The 7 nitrogen interstitials below are listed with their maximum shift of a host atom, defect formation energy and density of states near the Fermi level, computed by LDA in VASP.

```
crystal  crystal structure                            defect  max. shift of a host atom (Å)  defect formation energy (eV)  DOS within 0.4 eV of the Fermi level (states/eV per atom)
WMo3N4               P-6m2  N interstitial, cell of 33 atoms                           0.49                           2.7                                                        0.4
YPt2           cubic Laves  N interstitial, cell of 25 atoms                           0.42                           0.7                                                        0.6
AlIr             CsCl type  N interstitial, cell of 33 atoms                           0.35                           2.8                                                        0.2
LiMg2Ga            Heusler  N interstitial, cell of 33 atoms                           0.34                          -1.3                                                        0.2
ScBe5               P6/mmm  N interstitial, cell of 37 atoms                           0.19                          -1.0                                                        0.2
Zr2Zn               I4/mmm  N interstitial, cell of 28 atoms                           0.11                          -3.6                                                        0.9
Ta6CN2                P312  N interstitial, cell of 28 atoms                           0.09                          -1.1                                                        0.4
```

The N interstitial in AlIr has the highest defect formation energy in the table, 2.8 eV. The lowest is that of the N interstitial in Zr2Zn, -3.6 eV. A larger maximum shift of a host atom mostly goes with a higher defect formation energy in these crystals. The trend does not hold for the N interstitial in WMo3N4 relative to the N interstitial in AlIr: maximum shift of a host atom 0.49 Å against 0.35 Å, defect formation energy 2.7 eV against 2.8 eV. The crystal with the larger maximum shift of a host atom thus has the lower defect formation energy.

Defects: neutral. Reference for exchanged atoms: the pure elements.